For 14 point defects in crystals that contain sulfur, the outward shift of the neighbours and gap between filled and empty levels were calculated with PBE+D3(BJ) using the unnamed plane-wave code, and the results are given below.

| crystal | crystal structure | defect | mean outward shift of neighbours (Å) | gap between filled and empty levels (eV) |
|---|---|---|---|---|
| Sb2Te2S | R3m | S-on-Sb antisite (3-fold site), cell of 35 atoms | 0.18 | 0.0 |
| In6Se5S | Cm | In vacancy (site 2 of 6), cell of 35 atoms | −0.76 | 0.0 |
| Al2SeS | P-6m2 | Al-on-S antisite, cell of 72 atoms | 0.39 | 0.0 |
| BiSb3Te3S3 | R3m | Te vacancy (next to 3 Sb), cell of 29 atoms | −0.25 | 0.2 |
| Mo4SeS7 | P3m1 | Se vacancy, cell of 47 atoms | −0.05 | 0.2 |
| PtSnSe2S2 | Pm | Sn-on-Pt antisite, cell of 24 atoms | 0.17 | 0.3 |
| AsPS3 | P2_1/c | P-on-S antisite (site 2 of 3), cell of 40 atoms | −0.09 | 0.3 |
| Hf2Se3S | P3m1 | S-on-Se antisite (site 3 of 3), cell of 24 atoms | −0.02 | 0.4 |
| GaIn3Se3S | P3m1 | Se-on-S antisite, cell of 32 atoms | 0.03 | 0.4 |
| HfSnSe2S2 | P3m1 | S vacancy (next to 3 Sn), cell of 23 atoms | 0.02 | 0.4 |
| WMoS4 | Pm | S vacancy (site 2 of 4), cell of 35 atoms | −0.02 | 0.5 |
| In8Se5S3 | Pm | S-on-Se antisite (site 1 of 5), cell of 32 atoms | −0.03 | 0.5 |
| HfSnS4 | P-3m1 | S vacancy (next to 3 Sn), cell of 23 atoms | 0.00 | 0.5 |
| W2Se3S | P3m1 | Se vacancy (site 1 of 3), cell of 23 atoms | −0.08 | 0.6 |

Of all entries, the Al-on-S antisite in Al2SeS has the largest outward shift of the neighbours, 0.39 Å, and the In vacancy in In6Se5S the smallest, −0.76 Å. The data give no sign of a clear connection between gap between filled and empty levels and outward shift of the neighbours.